Crystals of space group P3m1 compared by minimum direct gap and density

For 7 crystals of space group P3m1, we calculated the minimum direct gap and density with rev-vdW-DF2 in VASP, and the results are listed in the table. The mean atomic mass follows from the formula of each crystal and was not calculated.

| crystal | mean atomic mass (u) | minimum direct gap (eV) | density (g/cm³) |
|---|---|---|---|
| YInGe2Te5 | 110 | 0.7 | 6.0 |
| PtSn2SeS5 | 75 | 1.2 | 5.7 |
| WMoSe2S2 | 84 | 1.4 | 7.3 |
| AlBCO | 16 | 1.8 | 2.8 |
| AlSnPS | 52 | 0.7 | 3.6 |
| Ge3TeSeS | 76 | 0.5 | 5.4 |
| BePbSeS | 82 | 0.7 | 5.6 |

In most cases, going to a crystal with a higher mean atomic mass also brings a higher density. YInGe2Te5 and WMoSe2S2 run against this: YInGe2Te5 has the higher mean atomic mass (110 u against 84 u), yet its density is lower (6.0 g/cm³ against 7.3 g/cm³).

Why is YInGe2Te5 less dense than WMoSe2S2 when its atoms are heavier? Its atoms occupy more space (30.1 Å³ against 19.1 Å³ per atom). With density given by mean atomic mass over volume per atom, this difference in volume decides the comparison. Of all the crystals listed, WMoSe2S2 has the highest density (7.3 g/cm³) and AlBCO the lowest (2.8 g/cm³).